Elemental crystals compared by shear modulus and elastic constant C44

Calculated with PBEsol in ABINIT, the shear modulus and elastic constant C44 of 6 elemental crystals are collected in the table below.

\begin{tabular}{lrr}
\hline
crystal & shear modulus (GPa) & C44 (GPa) \\
\hline
Si (P6\_3/mmc) & 60.8 & 47.2 \\
Te (P3\_221) & 25.0 & 48.8 \\
S (P3\_221) & 8.5 & 8.6 \\
Ta (bcc) & 70.4 & 77.1 \\
Si (diamond) & 61.8 & 74.1 \\
Li (bcc) & 4.3 & 11.0 \\
\hline
\end{tabular}

Crystals with a higher elastic constant C44 mostly have a higher shear modulus as well, though not in every case. One exception: Te has the higher elastic constant C44 (48.8 GPa against 47.2 GPa for Si (P6_3/mmc)), yet its shear modulus (25.0 GPa) is lower than that of Si (P6_3/mmc) (60.8 GPa). The highest shear modulus in the table belongs to Ta (70.4 GPa), the lowest to Li (4.3 GPa).